Computed maximum zone-centre phonon frequency without LO shift, density, elastic constant C44 and elastic constant C12 across crystals of space group P4/mmm

The table below lists the maximum zone-centre phonon frequency without LO shift, density, elastic constant C44 and elastic constant C12 of 14 crystals of space group P4/mmm, all calculated with PET-MAD-S 1.6 in UPET 0.3.1.

| crystal | max. phonon at Γ, no LO shift (cm⁻¹) | density (g/cm³) | C44 (GPa) | C12 (GPa) |
|---|---|---|---|---|
| RbWN2F | 497 | 7.745 | 87.89 | 84 |
| Al4Cu3Pt | 374 | 7.638 | 89.69 | 128 |
| La2MgCdAg4 | 167 | 7.531 | 2.23 | 58 |
| IrWO6 | 980 | 7.290 | 65.87 | 254 |
| ReWO6 | 898 | 7.214 | 67.81 | 58 |
| TiTaAl2 | 312 | 7.193 | 108.74 | 39 |
| YInN2 | 462 | 7.000 | 105.04 | 73 |
| In2SbP | 181 | 6.448 | 26.61 | 58 |
| GaInSe2 | 157 | 6.170 | 21.01 | 41 |
| W3MoSe12 | 286 | 5.659 | 8.94 | 30 |
| Cs2CuBiF6 | 378 | 5.611 | 17.46 | 31 |
| BaSrF4 | 339 | 4.639 | 32.20 | 42 |
| SrAlS2F | 382 | 3.716 | 61.74 | 67 |
| CsSrBrCl2 | 243 | 3.211 | 5.89 | 9 |

By and large, the higher the elastic constant C12, the higher the density. Not every pair fits. With an elastic constant C12 of 67 GPa, SrAlS2F is ahead of TiTaAl2 at 39 GPa, but its density of 3.716 g/cm³ is lower than the 7.193 g/cm³ of TiTaAl2.

On average, the density comes to 3.855 g/cm³ for the 3 crystals that contain strontium, and to 6.864 g/cm³ for the rest. RbWN2F tops the list for density with 7.745 g/cm³, while CsSrBrCl2 comes last with 3.211 g/cm³.